Calculations with PBEsol in VASP were carried out for 10 crystals that contain arsenic, and the resulting volume per atom, density of states near the Fermi level and formation energy are collected below. Mean atomic masses were determined from the formulae and are not outputs of the calculations.

```
crystal	volume per atom (Å³)	mean atomic mass (u)	DOS within 0.2 eV of the Fermi level (states/eV per atom)	formation energy (eV/atom)
Sc2AsTe (R-3m)	22.147	73.11	0.5	-1.36
SrVNiAs2 (I-4m2)	18.974	69.42	0.5	-0.72
CaNi2As2 (I4/mmm)	16.058	61.46	0.5	-0.71
CsKCa2As2 (Pmmm)	37.344	67.00	0.3	-0.62
FeAs (Pnma)	12.910	65.38	0.8	-0.32
Al2GaAs2N (P3m1)	18.758	47.92	0.1	-0.26
Li2Ga2InAs (P3m1)	19.111	57.18	0.3	-0.25
Cd4As2Se (P-6m2)	28.833	96.92	0.1	-0.09
AlIn2BAs4 (P3m1)	23.116	70.89	0.1	0.04
Cd2AsH (P4/mmm)	17.939	75.19	0.3	0.19
```

For Cd2AsH, a formation energy of 0.19 eV/atom is obtained, the highest in the table. The lowest, −1.36 eV/atom, is obtained for Sc2AsTe. A higher formation energy mostly goes with a lower density of states near the Fermi level. One departure from this is found for Cd2AsH compared with Al2GaAs2N. The formation energy is higher for Cd2AsH (0.19 eV/atom against −0.26 eV/atom), but the density of states near the Fermi level is higher (0.3 states/eV per atom against 0.1 states/eV per atom).